### Ionisation energy, minimum direct gap, surface energy and mean nearest-neighbour distance for a set of films that contain magnesium

Using r2SCAN in the unnamed plane-wave code, we obtained the ionisation energy, minimum direct gap, surface energy and mean nearest-neighbour distance of 11 films that contain magnesium. The table shows them.

```
crystal             crystal structure    film  ionisation energy (eV)  minimum direct gap (eV)  surface energy (J/m²)  mean nearest-neighbour distance (Å)
Mg4SiGe(101)                   P4/mmm   7.2 Å                   3.446                    0.989                  0.664                                2.709
MgZnSe2(10-10)                   R-3m   4.4 Å                   4.575                    0.395                  0.415                                2.450
MgCd2O3(11-20)                   P3m1   3.5 Å                   5.707                    2.157                  0.836                                1.960
Ba2MgAs2(100)                  Cmc2_1   6.8 Å                   3.205                    0.390                  0.866                                2.848
Mg2Cd2HgTeSe4(100)                 C2   9.7 Å                   6.093                    1.722                  0.603                                2.574
Mg2V2O7(110)                     C2/m  10.1 Å                   7.832                    3.243                  0.661                                1.765
MgCdSe2(11-20)                    R3m   6.5 Å                   6.089                    2.488                  0.477                                2.546
MgZn4O5(100)                     C2/m   4.3 Å                   5.076                    0.207                  2.176                                1.871
Mg3ZnO4(11-20)                   R-3m   6.0 Å                   4.951                    2.018                  2.200                                1.989
MgS2(11-20)                      R-3m   4.0 Å                   5.913                    2.287                  0.530                                2.203
MgCdO2(10-10)                    R-3m   3.6 Å                   4.936                    0.761                  1.568                                2.076
```

In most cases, a larger minimum direct gap goes with a higher ionisation energy. An exception is Mg4SiGe(101). Its minimum direct gap of 0.989 eV is larger than the 0.207 eV of MgZn4O5(100). Its ionisation energy of 3.446 eV is lower than the 5.076 eV of MgZn4O5(100). On average, the minimum direct gap is 0.873 eV for the 3 crystals that contain zinc. For the rest, it is 1.755 eV.